For 18 crystals of space group R-3m that contain nitrogen, the elastic constant C33, minimum optical phonon frequency and elastic constant C11 were calculated with SevenNet-0 in SevenNet. The values are given below.

| crystal | C33 (GPa) | min. optical phonon at Γ (cm⁻¹) | C11 (GPa) |
|---|---|---|---|
| Mg2Ni3N | 332.3 | -269.24 | 224 |
| VMoN2 | 365.1 | -212.16 | 385 |
| RbTaN2 | 239.6 | -150.04 | 276 |
| ZrPbN2 | 204.0 | -131.76 | 271 |
| Zr5Hf2N7 | 363.3 | 59.02 | 392 |
| Hf5CN4 | 373.1 | 61.19 | 403 |
| YGaN2 | 260.0 | 64.89 | 250 |
| Zr2Hf3N5 | 362.7 | 66.55 | 393 |
| Sc4InN5 | 300.7 | 88.28 | 313 |
| Ti3Nb2N5 | 319.8 | 88.76 | 401 |
| Zr3Nb2N5 | 363.3 | 89.38 | 391 |
| Hf2AlN | 220.8 | 93.97 | 226 |
| Ti4NbN5 | 363.8 | 98.83 | 436 |
| Y2ScAlN4 | 331.3 | 100.62 | 296 |
| Zr2SeN | 301.7 | 116.04 | 223 |
| TiMoN2 | 542.7 | 140.29 | 548 |
| NaN3 | 102.1 | 143.08 | 36 |
| MgGeN2 | 379.1 | 160.03 | 353 |

No tendency linking the elastic constant C33 to the minimum optical phonon frequency can be made out from these values.

In the phonon table, imaginary frequencies are listed as negative values. A negative frequency indicates that the structure is not stable in the form computed.